Below are effective electron mass and effective hole mass of 14 crystals of space group P-4m2, calculated with PBE using CP2K.

| crystal | electron mass (mₑ) | hole mass (mₑ) |
|---|---|---|
| ZrTa2GeO8 | 0.78 | 1.336 |
| Hf4TiSi2SnO16 | 0.74 | 3.900 |
| KLiHfN2 | 0.55 | 1.154 |
| Al2AsP | 0.30 | 0.281 |
| GeSiC2 | 0.29 | 0.420 |
| ZrHfGe2O8 | 0.24 | 1.615 |
| Cs2Sn2Br3Cl3 | 0.17 | 0.092 |
| MgZn5O6 | 0.17 | 0.552 |
| AlInP2 | 0.15 | 0.238 |
| ZnCd3S4 | 0.13 | 0.300 |
| MgCdTe2 | 0.12 | 0.275 |
| Li2Zn2AsP | 0.09 | 0.162 |
| Zn5CdO6 | 0.08 | 0.228 |
| AlInAs2 | 0.04 | 0.082 |

- ZrTa2GeO8 and AlInAs2 mark the two ends of the range in effective electron mass, with 0.78 mₑ and 0.04 mₑ.
- Crystals with a larger effective hole mass mostly have a larger effective electron mass as well.
- The trend does not hold for MgCdTe2 and Cs2Sn2Br3Cl3. Although the effective hole mass of MgCdTe2 is larger (0.275 mₑ versus 0.092 mₑ), its effective electron mass is smaller (0.12 mₑ versus 0.17 mₑ).
- Averaged over the 3 crystals that contain hafnium, the effective electron mass is 0.51 mₑ. The remaining crystals average 0.21 mₑ.